# Formation energy, density and volume per atom of crystals of four elements

Calculated formation energy, density and volume per atom are given for 9 crystals of four elements. The calculations were done with PBE in Quantum ESPRESSO 7.5.

\begin{tabular}{lrrrr}
\hline
crystal & structure & formation energy (eV/atom) & density (g/cm³) & volume per atom (Å³) \\
\hline
LiTlSnSb2 & P-4m2 & -0.084 & 5.35 & 35.59 \\
TiZnSeC & Pmm2 & -0.188 & 4.79 & 17.69 \\
Ga4Sb2AsP & P-42m & -0.225 & 5.03 & 25.91 \\
BaSrPt2Sb6 & Amm2 & -0.531 & 7.93 & 28.17 \\
SrCaCu2Sb2 & P-3m1 & -0.693 & 5.53 & 24.94 \\
Ba2HgB2O6 & R-3m & -2.224 & 6.15 & 14.56 \\
LaYCuO4 & Aem2 & -2.555 & 6.33 & 13.32 \\
Sr2ScTaO6 & Pmm2 & -3.137 & 6.06 & 13.62 \\
La2YScO6 & P3m1 & -3.333 & 5.81 & 14.50 \\
\hline
\end{tabular}

- The volume per atom ranges from 13.32 Å³ for LaYCuO4 to 35.59 Å³ for LiTlSnSb2.
- The formation energy and the volume per atom tend to rise together. A higher formation energy is mostly found with a larger volume per atom.
- Against this tendency, the volume per atom of TiZnSeC (17.69 Å³) is smaller than that of BaSrPt2Sb6 (28.17 Å³), although TiZnSeC has a higher formation energy (-0.188 eV/atom against -0.531 eV/atom).
- Averaged over the 4 crystals that contain antimony, the volume per atom is 28.65 Å³. Averaged over the others, it is 14.74 Å³.